This table gives outward shift of the neighbours and defect formation energy for 13 point defects in crystals that contain indium. The values are not measured. They were calculated with SevenNet-0+D3(BJ), using SevenNet.

| crystal | crystal structure | defect | mean outward shift of neighbours (Å) | defect formation energy (eV) |
|---|---|---|---|---|
| Sc2InN3 | I4/mmm | Sc vacancy, cell of 29 atoms | 0.160 | 7.497 |
| AlGa2InO6 | R3 | In-on-Al antisite, cell of 40 atoms | 0.172 | 4.098 |
| Al2Ga4InP7 | R3m | In-on-P antisite (site 3 of 7), cell of 42 atoms | 0.247 | 2.553 |
| AlGaInP3 | Cm | P vacancy (next to 1 Al, 1 Ga and 2 In), +1.6% biaxial strain in the (100) plane, cell of 35 atoms | -0.320 | 2.414 |
| InSe | P-6m2 | In vacancy (site 2 of 2), cell of 31 atoms | -0.742 | 1.875 |
| YScAl2In2N6 | P3m1 | N vacancy (site 2 of 6), cell of 35 atoms | 0.068 | 1.810 |
| InTe | P-6m2 | Te vacancy (site 1 of 2), cell of 31 atoms | -0.500 | 1.648 |
| YSc2In3N6 | P3m1 | In vacancy (site 1 of 3), cell of 35 atoms | 0.159 | 1.576 |
| In3As2P | I-4m2 | In-on-P antisite, −1.5% biaxial strain in the (001) plane, cell of 30 atoms | 0.181 | 1.520 |
| GaInAs2 | R3m | In-on-As antisite (next to 1 Ga and 3 In), cell of 28 atoms | 0.105 | 1.342 |
| Al3In3As5P | Pmm2 | As-on-In antisite (site 2 of 3), cell of 24 atoms | -0.102 | 1.015 |
| AlIn2SbAs2 | P3m1 | Sb vacancy, cell of 23 atoms | -0.486 | 1.002 |
| InSbTe2Se | R3m | Te vacancy (next to 3 In), cell of 34 atoms | 0.207 | 0.742 |

The largest outward shift of the neighbours in the table belongs to the In-on-P antisite in Al2Ga4InP7 (0.247 Å), and the smallest to the In vacancy in InSe (-0.742 Å). There is no clear trend linking the outward shift of the neighbours to the defect formation energy in this set of crystals.